## Table of volume per atom and formation energy for crystals of 5 elements

For 14 crystals of 5 elements I computed the volume per atom and formation energy with PET-MAD-S 1.6. The calculations were carried out in UPET, and the table summarizes the results. The mean atomic mass is given for reference and comes from the chemical formula, not from any calculation.

```
crystal        structure  volume per atom (Å³)  mean atomic mass (u)  formation energy (eV/atom)
Cu2SeC2SN2            Pm                  18.1                 36.27                      0.1520
Al5In2Sb4AsP2         Cm                  27.0                 70.60                     -0.3463
AlGa2InSbAs3          Pm                  25.7                 78.47                     -0.3869
Al3In3Sb2AsP3         P1                  26.0                 69.73                     -0.3952
Sn2Pb2TeSe2S      P4/mmm                  29.3                121.18                     -0.4795
AlGaInAs2P            Pm                  23.8                 65.39                     -0.4807
AlGaInAsP2          Pmm2                  22.9                 58.07                     -0.5060
Al3Ga2InP5N           Cm                  19.3                 42.01                     -0.5492
ZnCdHg2SeS3         Pmm2                  24.9                 94.27                     -0.5508
SnPb4TeSeS3         Imm2                  28.6                125.03                     -0.5789
Sc4AlGaIn4N10         Pm                  11.3                 43.79                     -0.9836
Mg4Zn2CdHgS8          Cm                  22.6                 49.84                     -1.2107
YScAlInN4           Pmm2                  11.9                 41.46                     -1.2235
CsKScAgCl6        P4/nmm                  28.0                 53.75                     -2.0745
```

In this set, the volume per atom is largest for Sn2Pb2TeSe2S and smallest for Sc4AlGaIn4N10, at 29.3 Å³ and 11.3 Å³ respectively. As a rule, though not without exception, a crystal with a higher mean atomic mass also has a larger volume per atom here. This does not hold for ZnCdHg2SeS3 and CsKScAgCl6. Although ZnCdHg2SeS3 has the higher mean atomic mass (94.27 u against 53.75 u), its volume per atom (24.9 Å³) is smaller than that of CsKScAgCl6 (28.0 Å³). A further exception is found for Sc4AlGaIn4N10 and Cu2SeC2SN2: Sc4AlGaIn4N10 has the higher mean atomic mass (43.79 u against 36.27 u), yet its volume per atom of 11.3 Å³ is smaller than the 18.1 Å³ of Cu2SeC2SN2. I find a mean volume per atom of 15.2 Å³ for the 4 crystals that contain nitrogen, and of 25.9 Å³ for the rest.